Listed below are the volume per atom, Young's modulus and bulk modulus of 11 crystals of four elements, as calculated in UPET 0.3.1 with PET-OMAD-S.

| crystal | volume per atom (Å³) | Young's modulus (GPa) | bulk modulus (GPa) |
|---|---|---|---|
| HfNiRuSi2 (I-4m2) | 14.1 | 223.62 | 190 |
| Y9ScIn2N12 (C2/m) | 13.7 | 261.46 | 165 |
| MgZnSn2O6 (R3) | 11.4 | 166.02 | 152 |
| Hf2NbWGe8 (Pmmm) | 16.4 | 212.99 | 136 |
| GaAgTeSe (P4/mmm) | 22.0 | 63.43 | 71 |
| Al2Ga2SbP3 (P3m1) | 22.2 | 87.28 | 69 |
| AgAu2PdSn16 (P2) | 24.5 | 30.03 | 59 |
| AlGa2Sb2As (Cm) | 26.6 | 75.69 | 54 |
| Zn2Cd3HgSe6 (Cm) | 26.2 | 46.53 | 54 |
| Ge4SnPb5C2 (C2) | 26.2 | 50.88 | 51 |
| CsRb3Pd2C4 (Cm) | 26.4 | 35.07 | 33 |

Among these crystals, the bulk modulus is highest for HfNiRuSi2 (190 GPa) and lowest for CsRb3Pd2C4 (33 GPa). On the whole, the volume per atom is smaller where the bulk modulus is higher. HfNiRuSi2 departs from this tendency: its bulk modulus is higher than that of MgZnSn2O6 (190 GPa against 152 GPa), yet its volume per atom is larger (14.1 Å³ against 11.4 Å³).